Crystals that contain tantalum: minimum optical phonon frequency, elastic constant C44 and elastic constant C13

The 10 crystals that contain tantalum in the following table were each treated with EAM in LAMMPS 22 Jul 2025, and the table shows the calculated minimum optical phonon frequency, elastic constant C44 and elastic constant C13.

<table>
<tr><th>crystal</th><th>min. optical phonon at Γ (cm⁻¹)</th><th>C44 (GPa)</th><th>C13 (GPa)</th></tr>
<tr><td>Ta3Cu2 (P-3m1)</td><td>-43.5</td><td>4</td><td>88.4</td></tr>
<tr><td>TiTaCu2 (P-6m2)</td><td>55.9</td><td>32</td><td>55.1</td></tr>
<tr><td>TaNi6W (P-6m2)</td><td>46.4</td><td>40</td><td>117.3</td></tr>
<tr><td>TiTa6 (R-3)</td><td>76.5</td><td>54</td><td>118.5</td></tr>
<tr><td>Ta2Ag (I4/mcm)</td><td>55.0</td><td>66</td><td>160.2</td></tr>
<tr><td>TaW7 (P-4m2)</td><td>102.8</td><td>100</td><td>143.1</td></tr>
<tr><td>ZrTaW2Mo4 (R-3m)</td><td>111.3</td><td>101</td><td>165.9</td></tr>
<tr><td>Ta5Mo3 (R32)</td><td>80.2</td><td>103</td><td>175.1</td></tr>
<tr><td>Ta2W4Mo (R-3m)</td><td>113.4</td><td>115</td><td>172.6</td></tr>
<tr><td>Ta5Co11 (P4mm)</td><td>63.3</td><td>116</td><td>193.2</td></tr>
</table>

- The elastic constant C44 and the minimum optical phonon frequency broadly move together. A crystal with a higher elastic constant C44 will usually have a higher minimum optical phonon frequency, though not always.
- Compare Ta5Co11 with TaW7: Ta5Co11 has the higher elastic constant C44 (116 GPa against 100 GPa) but the lower minimum optical phonon frequency (63.3 cm⁻¹ against 102.8 cm⁻¹).
- At the top of the range for minimum optical phonon frequency is Ta2W4Mo, with 113.4 cm⁻¹. At the bottom is Ta3Cu2, with -43.5 cm⁻¹.

In the table of phonon frequencies, a negative value is the usual way of writing an imaginary frequency. An imaginary frequency means that the structure is not stable in this form.